# Comparison of crystals of two elements by band gap and effective electron mass

For 6 crystals of two elements, the table gives the band gap and effective electron mass. These are calculated values, obtained with mTASK in VASP 6.6.1. The geometries used here come from an earlier relaxation with r2SCAN+D3(BJ), not with the method that produced the tabulated values. Unlike the other columns, the mean atomic mass comes from the formula alone and needs no calculation.

```
crystal       band gap (eV)  mean atomic mass (u)  electron mass (mₑ)
Te2C (Pnma)             1.4                 89.07                0.93
HgSe (Pnma)             1.8                139.78                0.29
SnO (Pmn2_1)            2.4                 67.35                0.36
SiF4 (C2/c)            12.6                 20.82                0.70
HgS (Pnma)              2.4                116.33                0.36
GeF4 (C2/c)             8.8                 29.72                1.01
```

As a rough rule in this set, the larger the effective electron mass, the lower the mean atomic mass, with some pairs breaking the pattern. A case that breaks the pattern is Te2C. Its effective electron mass of 0.93 mₑ is larger than the 0.36 mₑ of SnO, and yet its mean atomic mass, at 89.07 u, is higher than the 67.35 u of SnO. The largest effective electron mass in the table belongs to GeF4, at 1.01 mₑ. At the other end, HgSe has the smallest effective electron mass, at 0.29 mₑ.